Below are mean nearest-neighbour distance, minimum direct gap and transverse speed of sound for 7 elemental crystals. Every value comes from PBE calculations done in GPAW.

```json
[
  {"crystal": "Te (P3_121)", "mean nearest-neighbour distance (Å)": 2.88, "minimum direct gap (eV)": 0.2, "transverse speed of sound (km/s)": 1.6},
  {"crystal": "Te (P3_221)", "mean nearest-neighbour distance (Å)": 2.88, "minimum direct gap (eV)": 0.2, "transverse speed of sound (km/s)": 1.6},
  {"crystal": "Ge (P4_32_12)", "mean nearest-neighbour distance (Å)": 2.52, "minimum direct gap (eV)": 0.3, "transverse speed of sound (km/s)": 2.8},
  {"crystal": "Si (C2/m)", "mean nearest-neighbour distance (Å)": 2.35, "minimum direct gap (eV)": 0.5, "transverse speed of sound (km/s)": 5.0},
  {"crystal": "Si (Cmcm)", "mean nearest-neighbour distance (Å)": 2.36, "minimum direct gap (eV)": 0.6, "transverse speed of sound (km/s)": 4.7},
  {"crystal": "Si (diamond)", "mean nearest-neighbour distance (Å)": 2.37, "minimum direct gap (eV)": 2.5, "transverse speed of sound (km/s)": 5.2},
  {"crystal": "C (diamond)", "mean nearest-neighbour distance (Å)": 1.55, "minimum direct gap (eV)": 5.6, "transverse speed of sound (km/s)": 12.2}
]
```

Set side by side, minimum direct gap and transverse speed of sound mostly move in the same direction, a larger minimum direct gap going with a higher transverse speed of sound. An exception is Si (Cmcm) against Si (C2/m). Its minimum direct gap is larger (0.6 eV against 0.5 eV), yet its transverse speed of sound is lower (4.7 km/s against 5.0 km/s).